Using the unnamed code and PBE0, we calculated the minimum direct gaps for 8 crystals of space group P3m1, and the table shows the results. Before these calculations, the structures had been relaxed with PBEsol. One property here is not a result of the calculations at all: the mean atomic mass follows from the formula alone.

```
crystal     mean atomic mass (u)  minimum direct gap (eV)
HfSiSn2O8                   47.7                    5.394
AlGaIn4N6                   53.3                    1.790
AlGaIn4P6                   61.8                    2.034
Ga3As2P                     65.0                    2.329
GaInAs2                     83.6                    1.139
AlGaIn4As6                  83.8                    1.188
Cd6TeSe5                    99.7                    1.551
AlGaIn4Sb6                 107.2                    0.745
```

A higher mean atomic mass mostly comes with a smaller minimum direct gap. The trend does not hold for Ga3As2P and AlGaIn4N6. With 65.0 u against 53.3 u, Ga3As2P is the one whose mean atomic mass is higher, but its minimum direct gap is larger (2.329 eV against 1.790 eV). Among the 5 crystals that contain indium, the mean minimum direct gap is 1.379 eV. The remaining crystals average 3.091 eV.

Whether all of these crystals can be made remains an open question that calculations of this kind do not answer, and some exist only on paper.